# Results for crystals that contain vanadium: density of states near the Fermi level, mean nearest-neighbour distance and density

Calculations with AM05 in SIESTA gave the density of states near the Fermi level, mean nearest-neighbour distance and density of 9 crystals that contain vanadium. These values are collected in the table. The column of mean atomic mass is not output of the calculations. It is taken from the formula.

```
crystal           DOS within 0.2 eV of the Fermi level (states/eV per atom)  mean atomic mass (u)  mean nearest-neighbour distance (Å)  density (g/cm³)
VSnS4 (Cmmm)                                                          0.463                  49.6                                2.387            3.994
ScV2N2Cl (P-6m2)                                                      0.633                  35.1                                2.066            4.871
ZrTiVSi3 (Amm2)                                                       0.478                  45.7                                2.609            5.027
ScV2BrN2 (P-6m2)                                                      0.686                  42.5                                2.092            5.562
LaVO3 (R-3c)                                                          0.586                  47.6                                2.062            6.747
VGaGe (Fdd2)                                                          0.420                  64.4                                2.550            7.449
VFe (CsCl type)                                                       1.347                  53.4                                2.460            7.735
HfTiVN3 (P3m1)                                                        0.474                  53.2                                2.120            9.035
Hf3VWC5 (R3m)                                                         0.326                  83.0                                2.204           12.439
```

For Hf3VWC5, the density is 12.439 g/cm³. No other crystal here reaches that. At the other end stands VSnS4, with 3.994 g/cm³. In most pairs of crystals, the one with the higher mean atomic mass also has the higher density. VSnS4 is an exception. Its mean atomic mass is higher than that of ScV2BrN2, 49.6 u against 42.5 u. Yet its density is lower, 3.994 g/cm³ against 5.562 g/cm³. The atoms of VSnS4 are heavier than those of ScV2BrN2. VSnS4 is still less dense. The reason is space. Its volume per atom is 20.64 Å³, while that of ScV2BrN2 is 12.68 Å³. Density is mass per atom over volume per atom, so the larger volume wins.

Calculations of this kind do not show whether all these crystals can be made. Some exist only on paper.